Crystals of two elements: formation energy, minimum optical phonon frequency and maximum zone-centre phonon frequency without LO shift

The table below lists formation energy, minimum optical phonon frequency and maximum zone-centre phonon frequency without LO shift for 9 crystals of two elements. All values are calculated, using MACE-MPA-0 in MACE 0.3.16.

| crystal | structure | formation energy (eV/atom) | min. optical phonon at Γ (cm⁻¹) | max. phonon at Γ, no LO shift (cm⁻¹) |
|---|---|---|---|---|
| TiO2 | P2_1/c | -3.126 | 98.68 | 727.0 |
| NbNi4 | I4/m | -0.217 | 157.46 | 219.6 |
| GaCu3 | Cu3Au type | -0.102 | 139.49 | 208.6 |
| Fe2Ge3 | P-4c2 | -0.088 | -27.07 | 293.7 |
| Fe3Rh | Fm-3m | 0.004 | 187.48 | 222.9 |
| CoW7 | Cmmm | 0.123 | 98.10 | 183.8 |
| CoCu | Amm2 | 0.152 | 115.98 | 239.5 |
| AlSb | P4/mmm | 0.207 | 66.92 | 141.5 |
| Li2Ta | Cmmm | 0.397 | -104.70 | 361.4 |

The highest maximum zone-centre phonon frequency without LO shift in the table belongs to TiO2 (727.0 cm⁻¹). The lowest belongs to AlSb (141.5 cm⁻¹). I looked for a relation between maximum zone-centre phonon frequency without LO shift and minimum optical phonon frequency. In this table there isn't a clear one.

In the phonon table, a negative frequency stands for an imaginary one. It means the structure is not stable in this form.